## Computed formation energy and mean nearest-neighbour distance for crystals of space group R3m

For 8 crystals of space group R3m, we calculate the formation energy and mean nearest-neighbour distance with LDA, running the calculations in CP2K 2026.2, and collect the results in the table below. We take the mean atomic mass straight from each formula rather than from the calculations. These calculations do not show whether all of these crystals can actually be made, and some of them exist only on paper.

```
crystal       mean atomic mass (u)  formation energy (eV/atom)  mean nearest-neighbour distance (Å)
B5Sb2P3                         39                       0.018                                 1.99
SnBi2P2I2                      122                      -0.089                                 2.90
MnCdTe2                        106                      -0.119                                 2.70
GaInP2                          62                      -0.178                                 2.32
Hg2SbBr                        151                      -0.194                                 2.76
Al2Ga5Sb4As3                    80                      -0.227                                 2.51
GaSbTe2S                        96                      -0.233                                 2.78
B5As2P3                         30                      -0.284                                 1.96
```

Crystals with a larger mean nearest-neighbour distance mostly have a higher mean atomic mass as well. With a mean nearest-neighbour distance of 2.90 Å, SnBi2P2I2 outranks Hg2SbBr at 2.76 Å. Its mean atomic mass, however, comes out lower: 122 u for SnBi2P2I2 against 151 u for Hg2SbBr. The mean nearest-neighbour distance ranges from 1.96 Å for B5As2P3 up to 2.90 Å for SnBi2P2I2. With a mean nearest-neighbour distance of 2.76 Å against 2.78 Å, Hg2SbBr and GaSbTe2S look alike, yet their mean atomic masses differ clearly: 151 u for Hg2SbBr, 96 u for GaSbTe2S.